Computed elastic constant C11 and lattice parameter a for crystals of the CdI2 type

The table that follows gathers 8 crystals of the CdI2 type together with their elastic constant C11 and lattice parameter a. The values are not measured but calculated, with rev-vdW-DF2 as implemented in CP2K 2026.2.

```
crystal,C11 (GPa),a (Å)
TiSe2,109.9,3.533
SnS2,118.3,3.742
TaSe2,138.3,3.492
TiS2,147.8,3.391
HfS2,151.3,3.617
NbS2,165.2,3.366
ZrO2,339.4,3.282
HfO2,381.1,3.222
```

No crystal in the table exceeds SnS2 in lattice parameter a (3.742 Å), and none falls below HfO2 (3.222 Å). Looking down the table, I see that the crystals with a larger lattice parameter a mostly show a lower elastic constant C11. I note an exception in HfS2 and TaSe2. Although HfS2 has a larger lattice parameter a (3.617 Å) than TaSe2 (3.492 Å), its elastic constant C11 of 151.3 GPa is higher than the 138.3 GPa found for TaSe2. If I take only the 4 crystals that contain sulfur, the mean lattice parameter a comes to 3.529 Å. The remaining crystals give a mean of 3.382 Å.